### Calculated band gap and formation energy of crystals that contain caesium

Calculations with PBE in GPAW 26.7.0 yielded the band gap and formation energy of 11 crystals that contain caesium, which are listed below. The mean atomic mass was obtained from the formula and not from the calculations. Some of the crystals considered here exist only on paper, and calculations of this type cannot show whether all of them can be made.

```
crystal               band gap (eV)  mean atomic mass (u)  formation energy (eV/atom)
CsHg4As3 (P4/mmm)             0.000                 145.0                      -0.018
CsSnI3 (Pnma)                 2.078                 126.5                      -1.096
Cs2AlCuI6 (P4/mmm)            0.000                 111.8                      -0.948
CsYZnTe3 (Cmcm)               1.418                 111.7                      -1.121
CsNaCd8Sb6 (Pmmm)             0.000                 111.6                      -0.141
Cs2Ba2I3Cl3 (Pmmm)            3.772                 102.8                      -2.036
Cs5NaSe3 (P-62m)              1.179                 102.7                      -0.962
Cs4NbTlBr12 (R-3m)            0.643                  99.3                      -1.362
Cs2Se5 (P2_12_12_1)           1.097                  94.4                      -0.631
Cs4NbBiBr4Cl8 (C2/m)          0.489                  79.8                      -1.570
CsCa2Nb3O10 (P4/mmm)          1.605                  40.7                      -2.791
```

Among the crystals considered, CsHg4As3 has the highest formation energy (-0.018 eV/atom) and CsCa2Nb3O10 the lowest (-2.791 eV/atom). The data indicate an inverse tendency: where the band gap is larger, the formation energy is mostly lower.

Not all crystals follow this pattern. The band gap is larger for CsSnI3 (2.078 eV) than for Cs4NbBiBr4Cl8 (0.489 eV), whereas the formation energy of CsSnI3 (-1.096 eV/atom) is higher than that of Cs4NbBiBr4Cl8 (-1.570 eV/atom). The 3 crystals that contain niobium have a mean formation energy of -1.908 eV/atom, compared with -0.869 eV/atom for the remainder.